# Computed values for crystals of three elements: elastic constant C12, Young's modulus and longitudinal speed of sound

This table lists the elastic constant C12, Young's modulus and longitudinal speed of sound of 13 crystals of three elements. All values were calculated with SevenNet-l3i5 in SevenNet.

| crystal | structure | C12 (GPa) | Young's modulus (GPa) | longitudinal speed of sound (km/s) |
|---|---|---|---|---|
| RbPbI3 | cubic perovskite | 9.88 | 17.5 | 2.63 |
| CdHg4Te5 | I-4m2 | 18.07 | 32.2 | 2.66 |
| La2In8Co | P4/mmm | 45.81 | 49.0 | 3.27 |
| LiBSe2 | P3m1 | 49.84 | 35.9 | 4.05 |
| Ta6FeNi | Pm-3 | 146.74 | 180.3 | 4.51 |
| Ni5Pd2Pt | P4/mmm | 122.98 | 167.4 | 4.87 |
| NaLiS | half-Heusler | 16.90 | 31.3 | 5.26 |
| TaNb4Mo5 | P4/mmm | 189.75 | 124.1 | 5.28 |
| Rb2Zr2O5 | P4/mmm | 129.35 | 95.8 | 5.42 |
| Ta4CN3 | Pm-3m | 219.79 | 220.2 | 5.51 |
| ScIn5N6 | R3 | 102.35 | 123.8 | 5.53 |
| CoNiCu | I4mm | 94.82 | 208.5 | 5.77 |
| TiSi4C5 | R3m | 122.93 | 173.3 | 8.88 |

There is a trend here. As the Young's modulus goes up, the elastic constant C12 tends to go up too. Expect some exceptions. The trend does not hold for every pair. Compare CoNiCu with TaNb4Mo5. The Young's modulus of CoNiCu is 208.5 GPa, that of TaNb4Mo5 is 124.1 GPa. But the elastic constant C12 of CoNiCu is lower, at 94.82 GPa against 189.75 GPa. Take TaNb4Mo5 and ScIn5N6. By Young's modulus they are almost twins, at 124.1 GPa and 123.8 GPa. By elastic constant C12 they differ clearly, at 189.75 GPa and 102.35 GPa. Now group the crystals. Take the 3 that contain tantalum. Their elastic constant C12 averages 185.43 GPa. For the rest, the average is 71.29 GPa.